Table of volume per atom and bulk modulus: crystals of space group Pm-3m

Below are volume per atom and bulk modulus for 8 crystals of space group Pm-3m. The values come from PBE+D3(BJ) calculations run in VASP. Mean atomic masses come from the formulas, not from the calculations.

```json
[
  {"crystal": "Se", "volume per atom (Å³)": 21.784, "bulk modulus (GPa)": 79, "mean atomic mass (u)": 79.0},
  {"crystal": "Sr3PbO", "volume per atom (Å³)": 27.259, "bulk modulus (GPa)": 45, "mean atomic mass (u)": 97.2},
  {"crystal": "SrMg3O4", "volume per atom (Å³)": 11.902, "bulk modulus (GPa)": 128, "mean atomic mass (u)": 28.1},
  {"crystal": "Te", "volume per atom (Å³)": 31.387, "bulk modulus (GPa)": 57, "mean atomic mass (u)": 127.6},
  {"crystal": "Sr3MgO4", "volume per atom (Å³)": 15.683, "bulk modulus (GPa)": 98, "mean atomic mass (u)": 43.9},
  {"crystal": "Ca3PbO", "volume per atom (Å³)": 22.216, "bulk modulus (GPa)": 57, "mean atomic mass (u)": 68.7},
  {"crystal": "As", "volume per atom (Å³)": 19.518, "bulk modulus (GPa)": 86, "mean atomic mass (u)": 74.9},
  {"crystal": "S", "volume per atom (Å³)": 16.468, "bulk modulus (GPa)": 93, "mean atomic mass (u)": 32.1}
]
```

Sorting by volume per atom brings out an inverse trend. A larger volume per atom generally means a lower bulk modulus. Te and Sr3PbO go against this. Te has the larger volume per atom (31.387 Å³ against 27.259 Å³), yet its bulk modulus is higher: 57 GPa against 45 GPa. Of all entries, SrMg3O4 shows the highest bulk modulus (128 GPa) and Sr3PbO the lowest (45 GPa).